# Values of lattice parameter a, formation energy and density across crystals of space group P-43m

The table below holds the lattice parameter a, formation energy and density of 9 crystals of space group P-43m, obtained from rVV10 calculations performed in VASP.

| crystal | a (Å) | formation energy (eV/atom) | density (g/cm³) |
|---|---|---|---|
| GaAl3N4 | 4.4541 | −1.267 | 3.9 |
| TiAl3N4 | 4.4847 | −1.333 | 3.4 |
| ScAl3N4 | 4.5420 | −1.489 | 3.2 |
| YAl3N4 | 4.6452 | −1.340 | 3.7 |
| In4P3N | 5.7546 | −0.060 | 4.9 |
| In4As3N | 5.9358 | −0.018 | 5.5 |
| Mg3Sb2P4 | 6.1945 | −0.110 | 3.1 |
| In4Sb3N | 6.2700 | 0.126 | 5.6 |
| Mg3Sb2As4 | 6.4161 | −0.113 | 3.9 |

The density spans from 3.1 g/cm³ for Mg3Sb2P4 to 5.6 g/cm³ for In4Sb3N. A higher density mostly goes with a higher formation energy.

Compared with Mg3Sb2P4, YAl3N4 has a higher density, 3.7 g/cm³ against 3.1 g/cm³, and nevertheless a lower formation energy, −1.340 eV/atom against −0.110 eV/atom. Going down the group for the varied element, the density increases at every step (In4P3N 4.9 g/cm³, In4As3N 5.5 g/cm³, In4Sb3N 5.6 g/cm³). Averaged over the 3 crystals that contain indium, the density is 5.3 g/cm³. The remaining crystals average 3.5 g/cm³.